The table lists 8 crystals that contain fluorine with their band gap and density, calculated with optPBE-vdW in VASP. Mean atomic masses are taken from the formulas, not from the calculations.

| crystal | structure | band gap (eV) | density (g/cm³) | mean atomic mass (u) |
|---|---|---|---|---|
| HgF | I4/mmm | 1.56 | 9.2 | 110 |
| PbF2 | fluorite | 4.50 | 7.6 | 82 |
| CaPbF4 | P4/mmm | 4.50 | 5.6 | 54 |
| Ca3PbF8 | Pm-3m | 5.12 | 4.4 | 40 |
| NbF4 | I4/mmm | 0.00 | 4.1 | 34 |
| CaF2 | fluorite | 7.17 | 3.1 | 26 |
| C11F7 | C2/m | 2.15 | 2.0 | 15 |
| H3C8NOF2 | P2_1/c | 0.96 | 1.8 | 11 |

In this set, the mean atomic mass and the band gap appear unrelated. Split by whether they contain calcium, the crystals give mean band gaps of 5.60 eV (3 crystals) and 1.83 eV (the rest). The band gap of CaF2, 7.17 eV, is the largest band gap in the table. At the other end stands NbF4 with 0.00 eV.